Effective electron mass, minimum direct gap and mean nearest-neighbour distance in sheets that contain chlorine, calculated values

The effective electron mass, minimum direct gap and mean nearest-neighbour distance shown for these 11 sheets that contain chlorine come from rev-vdW-DF2 calculations run in VASP.

| crystal | form | electron mass (mₑ) | minimum direct gap (eV) | mean nearest-neighbour distance (Å) |
|---|---|---|---|---|
| BiTeCl | single layer | 0.15 | 1.8 | 2.98 |
| In2SbCl | single layer | 0.24 | 1.1 | 2.90 |
| Bi2BrClO2 | 2 layers | 0.27 | 2.8 | 2.60 |
| BiClO | 2 layers | 0.28 | 3.1 | 2.57 |
| Cd3Br4Cl2 | 2 layers | 0.34 | 3.1 | 2.72 |
| In2BrCl | single layer | 0.34 | 2.4 | 2.93 |
| MgCl2 | 4 layers | 0.36 | 5.6 | 2.51 |
| CdCl2 | 5 layers | 0.36 | 3.4 | 2.66 |
| AgBiCl2O | single layer | 0.47 | 1.0 | 2.43 |
| ZrNCl | 2 layers | 0.58 | 2.1 | 2.34 |
| AlCl3 | 2 layers | 1.18 | 5.3 | 2.33 |

- AlCl3 has the largest effective electron mass in the table (1.18 mₑ). The smallest belongs to BiTeCl (0.15 mₑ).
- In most cases, a crystal with a larger effective electron mass has a smaller mean nearest-neighbour distance.
- In2BrCl runs against this: its effective electron mass is larger than that of Bi2BrClO2 (0.34 mₑ against 0.27 mₑ), yet its mean nearest-neighbour distance is larger (2.93 Å against 2.60 Å).